**Computed elastic constant C44, volume per atom and elastic constant C11 for a set of crystals of space group F-43m that contain nitrogen**

For 7 crystals of space group F-43m that contain nitrogen, the elastic constant C44, volume per atom and elastic constant C11 were calculated with PET-OMAD-S, using UPET 0.3.1. The results are gathered in the table below.

\begin{tabular}{lrrr}
\hline
crystal & C44 (GPa) & volume per atom (Å³) & C11 (GPa) \\
\hline
ZrSn5N8 & 112 & 13.263 & 278.0 \\
TiSn5N8 & 116 & 12.800 & 291.5 \\
HfSn5N8 & 124 & 13.181 & 287.0 \\
GeSn5N8 & 136 & 12.636 & 281.1 \\
ZrSi5N8 & 194 & 9.234 & 377.2 \\
TiSi5N8 & 204 & 8.763 & 406.6 \\
Si5PbN8 & 245 & 9.343 & 410.2 \\
\hline
\end{tabular}

There is a tendency in the table for the volume per atom to be smaller where the elastic constant C44 is higher. We should not read too much into this tendency. For HfSn5N8 the elastic constant C44 is 124 GPa and for TiSn5N8 it is 116 GPa, so HfSn5N8 has the higher elastic constant C44. Its volume per atom, however, is larger, at 13.181 Å³ against 12.800 Å³.

The mean volume per atom is 9.113 Å³ for the 3 crystals that contain silicon, and 12.970 Å³ for those that do not. Among the crystals in the table, ZrSn5N8 has the largest volume per atom (13.263 Å³), and TiSi5N8 has the smallest volume per atom (8.763 Å³). Consider TiSn5N8 12.800 Å³, ZrSn5N8 13.263 Å³, HfSn5N8 13.181 Å³. One element is replaced by the next one down the same group, yet the volume per atom shows no steady trend along the way.